### Worked example: volume per atom and density of crystals that contain iodine

Here we look at 9 crystals that contain iodine. Their volume per atom and density were calculated with PBE, using VASP, and are collected in the table. Unlike the other columns, the mean atomic mass comes straight from the formula and not from the calculations.

| crystal | structure | volume per atom (Å³) | density (g/cm³) | mean atomic mass (u) |
|---|---|---|---|---|
| MgSI | Cmmm | 35.6 | 2.9 | 61.09 |
| Ga4ICl3 | Im-3m | 27.3 | 3.9 | 64.02 |
| BeI | rock salt | 21.8 | 5.2 | 67.96 |
| Ca2I | cubic Laves | 42.5 | 2.7 | 69.02 |
| NaBI4 | I-42m | 45.8 | 3.3 | 90.23 |
| Tl3ICl2 | P4mm | 40.1 | 5.6 | 135.16 |
| Hf2NbI | P4/mmm | 23.8 | 10.1 | 144.20 |
| TaI | R-3m | 23.6 | 10.8 | 153.93 |
| W2I | antifluorite | 20.5 | 13.4 | 164.86 |

In this set, no crystal has a volume per atom above that of NaBI4 (45.8 Å³), and none has one below that of W2I (20.5 Å³). If we order the crystals by volume per atom, the density mostly falls along the list.

A case that runs against it is Tl3ICl2, whose volume per atom of 40.1 Å³ exceeds the 27.3 Å³ of Ga4ICl3, while its density of 5.6 g/cm³ is higher than the value for Ga4ICl3, 3.9 g/cm³. For Tl3ICl2, the larger volume per atom would by itself lower the density. Its atoms, however, are heavier on average than those of Ga4ICl3 (135.16 u against 64.02 u), and this is why Tl3ICl2 ends up the denser of the two. We see the same departure from the trend for Hf2NbI and BeI. Although Hf2NbI has a larger volume per atom than BeI (23.8 Å³ versus 21.8 Å³), its density (10.1 g/cm³) is higher than that of BeI (5.2 g/cm³). The mean atomic mass of Hf2NbI is 144.20 u, compared with 67.96 u for BeI. This difference is large enough to outweigh the larger volume per atom of Hf2NbI, and it explains why Hf2NbI is the denser crystal. As a rule, PBE overestimates volumes slightly and therefore underestimates densities slightly.